Here we have 15 crystals that contain ruthenium, and for each one the table lists the density of states near the Fermi level and maximum atomic spin moment, which we calculated with RPBE in SIESTA. We took the structures as relaxed with PBEsol and then ran the calculations on them.

```
crystal,structure,DOS within 0.2 eV of the Fermi level (states/eV per atom),max. spin moment of an atom (μB)
Fe2PdRu,Pmmm,1.06,2.393
MnAl2Ru,P4/mmm,0.56,2.390
Nb2FeRu,P4/mmm,0.80,1.647
Ta2FeRu,P4/mmm,0.65,1.523
V2FeRu,P4/mmm,1.16,1.439
Co2RhRu,R-3m,1.38,1.405
Sr2RuSnO6,Fm-3m,0.41,1.316
RuSnPb2O6,I4/m,0.44,1.263
CoNiRu2,P2/m,1.24,1.234
VRuO3,R32,0.49,1.192
CoNiRu,P2_1/m,1.40,1.191
Sr2NbRuO6,I4/m,0.32,0.747
Sr2NbRuO6,C2/m,0.33,0.720
AlRuBi2O6,R-3,0.43,0.697
RuRe,CsCl type,1.62,0.412
```

So here the density of states near the Fermi level doesn't follow the maximum atomic spin moment in any obvious way. In the series V2FeRu 1.439 μB, Nb2FeRu 1.647 μB, Ta2FeRu 1.523 μB, one element is swapped for the next one down its group, but the maximum atomic spin moment doesn't follow a steady direction.

These calculations do not settle whether the crystals can be made. Some of them have only ever existed on paper.